**Minimum direct gaps of crystals of three elements**

Below, the minimum direct gaps of 8 crystals of three elements are shown. These values were obtained from PBEsol calculations in Quantum ESPRESSO 7.5. Before these calculations, the structures had been relaxed with PBE. The column of mean atomic mass comes from the formula, not from the calculations.

| crystal | structure | mean atomic mass (u) | minimum direct gap (eV) |
|---|---|---|---|
| HfSiO4 | Pmma | 45.1 | 4.3 |
| ZrSiO4 | I4_1/a | 30.6 | 4.2 |
| YScO3 | P6_3/mmc | 36.4 | 3.3 |
| Sr4PdO6 | R-3c | 50.3 | 1.5 |
| Y3InN4 | R-3m | 54.7 | 1.4 |
| HfSi4C5 | P3m1 | 35.1 | 1.1 |
| B2PN | P3m1 | 16.7 | 0.9 |
| Na2OsO4 | P-62m | 42.9 | 0.3 |

The mean atomic mass and the minimum direct gap are not related in any clear way here. Of all entries, the minimum direct gap of HfSiO4 is largest (4.3 eV). That of Na2OsO4 is smallest (0.3 eV).